Crystals of four elements: calculated effective electron mass, effective hole mass, density and mean nearest-neighbour distance

Each row of the table below is one of 7 crystals of four elements. The columns give the effective electron mass, effective hole mass, density and mean nearest-neighbour distance, which we calculated with PBE+D3(BJ) in VASP. Whether all of these crystals can be made was not something these calculations revealed. Some of them are found only on paper.

\begin{tabular}{lrrrrr}
\hline
crystal & structure & electron mass (mₑ) & hole mass (mₑ) & density (g/cm³) & mean nearest-neighbour distance (Å) \\
\hline
As2SeSI2 & Pmn2\_1 & 0.23 & 0.63 & 5.243 & 2.568 \\
ZrHf3Se4S4 & P3m1 & 0.50 & 0.29 & 6.463 & 2.580 \\
Mg2SnPbO4 & I4mm & 0.53 & 0.82 & 5.286 & 2.078 \\
Zr2HfSeS5 & P3m1 & 0.56 & 0.30 & 5.003 & 2.564 \\
NaNbSb2O6 & P4mm & 0.58 & 1.07 & 5.249 & 2.081 \\
Mo4Te2Se5S & P3m1 & 0.62 & 0.96 & 7.224 & 2.542 \\
Zn3CdSn2O6 & Pmm2 & 1.58 & 0.62 & 5.646 & 2.033 \\
\hline
\end{tabular}

The effective electron mass and the mean nearest-neighbour distance tended to move in opposite directions. Crystals whose effective electron mass was larger mostly had a mean nearest-neighbour distance that was smaller. The trend breaks for Mo4Te2Se5S and Mg2SnPbO4. Although the effective electron mass of Mo4Te2Se5S is larger (0.62 mₑ, compared with 0.53 mₑ for Mg2SnPbO4), the mean nearest-neighbour distance of Mo4Te2Se5S is larger (2.542 Å, compared with 2.078 Å). Looking down the mean nearest-neighbour distance column, we found the largest value for ZrHf3Se4S4 (2.580 Å) and the smallest for Zn3CdSn2O6 (2.033 Å).